**Density and volume per atom in a set of crystals of two elements**

Calculations with SevenNet-l3i5+D3(BJ) in SevenNet provide the density and volume per atom of 13 crystals of two elements, which are given in the table below. The column with the mean atomic mass requires no calculation, since it is determined by the formula alone.

\begin{tabular}{lrrrr}
\hline
crystal & structure & density (g/cm³) & mean atomic mass (u) & volume per atom (Å³) \\
\hline
CrI2 & P2\_1 & 5.42 & 101.93 & 31.230 \\
ZnTe & P6\_3mc & 5.65 & 96.49 & 28.337 \\
Nb3Br8 & R-3m & 5.42 & 83.45 & 25.569 \\
TiO2 & Fd-3m & 1.80 & 26.62 & 24.605 \\
Nb2O5 & Pbam & 3.63 & 37.97 & 17.381 \\
FeSe2 & Pnnm & 7.34 & 71.26 & 16.123 \\
Na2O & antifluorite & 2.48 & 20.66 & 13.810 \\
MgO & P4\_2/mnm & 2.69 & 20.15 & 12.442 \\
HfO2 & Pbca & 10.11 & 70.16 & 11.520 \\
Li2O & antifluorite & 2.11 & 9.96 & 7.843 \\
CO2 & P3\_221 & 3.24 & 14.67 & 7.525 \\
CO2 & P3\_121 & 3.24 & 14.67 & 7.516 \\
BeO & P4\_2/mnm & 2.92 & 12.51 & 7.118 \\
\hline
\end{tabular}

In general, a higher mean atomic mass goes together with a larger volume per atom. Compare FeSe2 with TiO2. The mean atomic mass is higher for FeSe2 (71.26 u, against 26.62 u), while the volume per atom of FeSe2 is smaller (16.123 Å³, against 24.605 Å³). A mean volume per atom of 12.196 Å³ is found for the 9 crystals that contain oxygen, compared with 25.315 Å³ for the rest. The volume per atom ranges from 7.118 Å³ for BeO to 31.230 Å³ for CrI2.